# Calculated work function and density of states near the Fermi level for films with (101) faces

This entry covers 6 films with (101) faces. Their work function and density of states near the Fermi level come from WC calculations run in SIESTA. All calculations start from structures that had already been relaxed with r2SCAN.

| crystal | crystal structure | film | work function (eV) | DOS within 0.2 eV of the Fermi level (states/eV per atom) |
|---|---|---|---|---|
| VO2(101) | rutile | 4.8 Å | 5.06 | 0.232 |
| BaRh2As2(101) | I4/mmm | 7.7 Å | 3.40 | 0.306 |
| Nb8Ru(101) | I4/mmm | 9.2 Å | 3.26 | 1.031 |
| Sc3AlCu2(101) | P4/mmm | 9.2 Å | 2.98 | 1.179 |
| Zr2Fe(101) | I4/mcm | 4.2 Å | 3.11 | 1.249 |
| Zr2Rh(101) | I4/mcm | 10.5 Å | 3.23 | 1.282 |

The work function ranges from 2.98 eV for Sc3AlCu2(101) up to 5.06 eV for VO2(101). As a rule, the density of states near the Fermi level goes down as the work function goes up, though not in every case. Zr2Rh(101) and Sc3AlCu2(101) go against this: Zr2Rh(101) has a work function of 3.23 eV and Sc3AlCu2(101) one of 2.98 eV, but the density of states near the Fermi level is 1.282 states/eV per atom for Zr2Rh(101) and 1.179 states/eV per atom for Sc3AlCu2(101), so that of Zr2Rh(101) is higher.